### Density of states near the Fermi level and work function for films with (100) faces

Below are the density of states near the Fermi level and work function of 8 films with (100) faces, each obtained from a PBEsol calculation in PySCF. Structures: relaxed with PBE before these calculations.

\begin{tabular}{lrrrr}
\hline
crystal & crystal structure & film & DOS within 0.2 eV of the Fermi level (states/eV per atom) & work function (eV) \\
\hline
WMo(100) & Cmmm & 7.9 Å & 1.33 & 4.16 \\
RhGe(100) & Pnma & 8.6 Å & 0.68 & 4.68 \\
W2MoSi6(100) & C2/m & 5.9 Å & 0.49 & 4.97 \\
Al2Cu(100) & – & 9 Å, Al at the surface & 0.37 & 4.13 \\
PdPtSiGe(100) & Pmn2\_1 & 3.6 Å & 0.58 & 4.63 \\
Al4Cu3Ir2(100) & – & 9 Å, Ir at the surface & 0.47 & 5.12 \\
InBi(100) & P4/nmm & 14.9 Å & 0.43 & 4.11 \\
IrTe2(100) & – & 10 Å, Te at the surface & 0.52 & 4.80 \\
\hline
\end{tabular}

No trend links the density of states near the Fermi level to the work function among the listed crystals. InBi(100) sits at the bottom in work function with 4.11 eV. Al4Cu3Ir2(100) sits at the top with 5.12 eV.